This table collects calculated band gap on the k-point mesh, formation energy, maximum atomic spin moment and volume per atom for 9 crystals of space group Cmcm, obtained with PBE+U in VASP. Gaps under 0.1 eV are given as zero.

| crystal | gap on the k-point mesh (eV) | formation energy (eV/atom) | max. spin moment of an atom (μB) | volume per atom (Å³) |
|---|---|---|---|---|
| NaVCdO4 | 3.07 | -2.132 | 0.00 | 14.1 |
| CrIn2F5 | 2.35 | -2.480 | 2.90 | 20.6 |
| Rb3CoNiO4 | 1.99 | -1.390 | 1.79 | 18.5 |
| Rb2KNi2O4 | 1.49 | -1.277 | 1.05 | 18.2 |
| VCoCuO4 | 1.40 | -1.682 | 2.71 | 11.4 |
| Rb3MnPtO4 | 1.26 | -1.584 | 3.78 | 20.3 |
| CsK2Fe2O4 | 0.99 | -1.567 | 3.72 | 19.4 |
| NaMnPbO4 | 0.56 | -1.621 | 2.01 | 15.8 |
| EuIr3Pb6 | 0.00 | 0.020 | 6.77 | 26.1 |

The volume per atom ranges from 11.4 Å³ for VCoCuO4 to 26.1 Å³ for EuIr3Pb6. A larger volume per atom mostly goes with a larger maximum atomic spin moment in this table. Rb2KNi2O4 and VCoCuO4 are one exception to this tendency: Rb2KNi2O4 has the larger volume per atom (18.2 Å³ against 11.4 Å³), yet its maximum atomic spin moment is smaller (1.05 μB against 2.71 μB).